The following table gives calculated values for 10 films that contain selenium. The minimum direct gap and electron affinity were computed with PBE+D3(BJ), and all runs were performed with SIESTA. All calculations start from structures that had previously been relaxed with PBE.

```
crystal          crystal structure    film  minimum direct gap (eV)  electron affinity (eV)
Cd5Se2S3(11-20)                R3m   4.3 Å                      2.3                    3.55
ZnCd2Se3(100)                I-4m2   8.5 Å                      1.6                    4.14
Mg5Se2S3(11-20)                R3m   8.2 Å                      3.1                    3.11
Zn2SeS(11-20)                 P3m1   7.9 Å                      2.6                    3.48
MgZnSe2(10-10)              P6_3mc   3.6 Å                      2.7                    3.25
BeCdTeSe(11-20)               P3m1  10.4 Å                      1.8                    3.72
InCuSe2(110)                 I-42d   4.2 Å                      1.4                    3.85
Sb4Te5Se(010)                   Cm   8.5 Å                      1.0                    3.93
CsBSe3(001)                 P2_1/c  12.2 Å                      1.6                    2.79
MgHgTeSe(11-20)                R3m  13.5 Å                      1.2                    3.94
```

At the upper end of the range, Mg5Se2S3(11-20) reaches a minimum direct gap of 3.1 eV. At the lower end stands Sb4Te5Se(010), with 1.0 eV. Crystals with a larger electron affinity tend to have a smaller minimum direct gap, although the relation is not strict.

The comparison of Zn2SeS(11-20) with CsBSe3(001) runs against this tendency. Although the electron affinity of Zn2SeS(11-20) is larger, at 3.48 eV compared with 2.79 eV, its minimum direct gap of 2.6 eV is larger than the 1.6 eV of CsBSe3(001). The 3 crystals that contain sulfur have a mean minimum direct gap of 2.7 eV, compared with 1.6 eV for the others.